Table of calculated change in volume per atom, substitution energy and distance to the site's neighbours for point defects in crystals that contain indium

We calculated the change in volume per atom, substitution energy and distance to the site's neighbours of 7 point defects in crystals that contain indium using PBE as implemented in VASP, and the results are collected in the following table.

<table>
<tr><th>crystal</th><th>crystal structure</th><th>defect</th><th>change in volume (%)</th><th>substitution energy (eV)</th><th>mean distance to neighbours (Å)</th></tr>
<tr><td>Ga5InN6</td><td>P3m1</td><td>C-doped, cell of 36 atoms</td><td>0.620</td><td>3.1</td><td>1.99</td></tr>
<tr><td>GaIn3As4</td><td>R3m</td><td>Fe-doped, cell of 32 atoms</td><td>-0.560</td><td>1.8</td><td>2.49</td></tr>
<tr><td>InBP2</td><td>R3m</td><td>Ge-doped, cell of 28 atoms</td><td>-0.482</td><td>1.4</td><td>2.04</td></tr>
<tr><td>Sc2AlGaIn2N6</td><td>Pmm2</td><td>Sn-doped, cell of 24 atoms</td><td>1.067</td><td>1.2</td><td>2.31</td></tr>
<tr><td>AlIn3BiSb3</td><td>R3m</td><td>Ge-doped, cell of 32 atoms</td><td>0.650</td><td>0.7</td><td>2.82</td></tr>
<tr><td>GaInSb2</td><td>P-4m2</td><td>Cd-doped, cell of 32 atoms</td><td>0.824</td><td>0.3</td><td>2.83</td></tr>
<tr><td>InPd5As</td><td>P4/mmm</td><td>Sb-doped, cell of 28 atoms</td><td>1.795</td><td>0.2</td><td>2.61</td></tr>
</table>

A lower substitution energy is mostly found in crystals whose change in volume per atom is larger. This trend does not hold for every pair, however. Of C-doped Ga5InN6 and Fe-doped GaIn3As4, C-doped Ga5InN6 has the larger change in volume per atom (0.620 % against -0.560 %), yet its substitution energy (3.1 eV) is higher than that of Fe-doped GaIn3As4 (1.8 eV). Energies of the neutral defects are given relative to the pure elements, with which the atoms are exchanged.